Calculated density of states near the Fermi level and distance to the site's neighbours of point defects in crystals that contain sulfur

Given below are density of states near the Fermi level and distance to the site's neighbours of 10 point defects in crystals that contain sulfur, as calculated with r2SCAN+D3(BJ) using the unnamed code.

```
crystal    crystal structure                      defect  DOS within 0.4 eV of the Fermi level (states/eV per atom)  mean distance to neighbours (Å)
NbSeS                     Pm                    8.33% Bi                                                       0.47                           2.8020
Ta2Se3S                 P3m1  Br-doped, cell of 24 atoms                                                       0.51                           2.7171
ReW3SeS7                P3m1  Te-doped, cell of 36 atoms                                                       0.21                           2.7057
Sn2TeSeS2                 Cm  As-doped, cell of 24 atoms                                                       0.24                           2.6951
Hf2TeSeS2               P3m1  Cl-doped, cell of 24 atoms                                                       0.28                           2.6444
Hf3Te2S4                P3m1  Zr-doped, cell of 36 atoms                                                       0.20                           2.5865
Pt4Te7S                 P3m1  Se-doped, cell of 36 atoms                                                       0.35                           2.5558
NbS2               CdI2 type  Sb-doped, cell of 27 atoms                                                       0.44                           2.5182
TiNb2PtS8               P3m1   W-doped, cell of 48 atoms                                                       0.35                           2.4411
TaWMoS6                 P3m1   N-doped, cell of 36 atoms                                                       0.26                           2.0092
```

The density of states near the Fermi level and the distance to the site's neighbours vary independently of each other in this set, as far as can be seen.